The 13 point defects in crystals that contain sulfur in this table are compared by gap between filled and empty levels and maximum atomic spin moment. The calculations used r2SCAN+rVV10 and were run in VASP.

| crystal | crystal structure | defect | gap between filled and empty levels (eV) | max. spin moment of an atom (μB) |
|---|---|---|---|---|
| WMo3Te5S3 | Cm | F-doped, cell of 24 atoms | 0.153 | 0.843 |
| SnSeS | P3m1 | Se vacancy (site 1 of 2), cell of 23 atoms | 0.134 | 0.000 |
| NiPS3 | C2/m | S-on-Ni antisite, cell of 30 atoms | 0.679 | 1.353 |
| PdSeS | P2_1/c | N-doped, cell of 24 atoms | 0.032 | 0.382 |
| PtS2 | CdI2 type | Bi-doped, cell of 27 atoms | 0.137 | 0.085 |
| Mo4Te4Se3S | P3m1 | Ta-doped, cell of 48 atoms | 0.026 | 0.181 |
| MnPS3 | C2/m | Sn-doped, cell of 30 atoms | 1.328 | 4.403 |
| ZrS2 | CdI2 type | Ag-doped, cell of 27 atoms | 0.000 | 0.162 |
| SnS2 | P6_3mc | Mo-doped, cell of 24 atoms | 0.061 | 1.546 |
| CdCu2GeS4 | Pmn2_1 | 12.5% Br | 0.000 | 0.213 |
| CrSBr | Pmmn | S vacancy, cell of 35 atoms | 0.000 | 3.429 |
| MoS2 | P6_3/mmc | Mo vacancy, cell of 23 atoms | 0.000 | 0.281 |
| Mn2Ga2S5 | P-3m1 | H interstitial, cell of 37 atoms | 0.000 | 4.394 |

Sorted by maximum atomic spin moment, the crystals show no systematic order in gap between filled and empty levels. The 3 crystals that contain selenium have a mean maximum atomic spin moment of 0.188 μB. For the others the mean is 1.671 μB.